**Band gap and effective electron mass for crystals of three elements**

This table holds calculated band gap and effective electron mass for 9 crystals of three elements. The method was GLLB-SC, and the program was GPAW 26.7.0. The input structures had been relaxed with PBEsol first. The column of mean atomic mass needs no calculation. The formula fixes it.

```
crystal     structure  band gap (eV)  mean atomic mass (u)  electron mass (mₑ)
Zr3HfO8          Pmm2           7.29                 48.35                 1.1
HfPtSi   half-Heusler           1.66                133.89                 0.9
IClO              R-3           2.22                 59.45                 0.8
Tl2SiF6         Fm-3m           8.09                 61.20                 0.6
TiPtGe   half-Heusler           1.47                105.19                 0.5
ZrHfSe4         P-4m2           0.90                 97.60                 0.5
AlGaO3            R-3           6.71                 28.94                 0.4
MgPbS2           Pmmn           2.12                 73.91                 0.3
Cd3Te2S          Imm2           1.32                104.08                 0.1
```

The band gap is largest for Tl2SiF6 and smallest for ZrHfSe4. The two values are 8.09 eV and 0.90 eV. A larger band gap usually goes with a lower mean atomic mass in this table. HfPtSi goes against this. Its band gap is larger than that of ZrHfSe4 (1.66 eV against 0.90 eV). Yet its mean atomic mass is higher (133.89 u against 97.60 u). Tl2SiF6 and AlGaO3 are another exception. Tl2SiF6 has the larger band gap, 8.09 eV against 6.71 eV. Yet its mean atomic mass is higher, 61.20 u against 28.94 u. Mean band gap: 5.41 eV for the 3 crystals that contain oxygen, 2.59 eV for the others.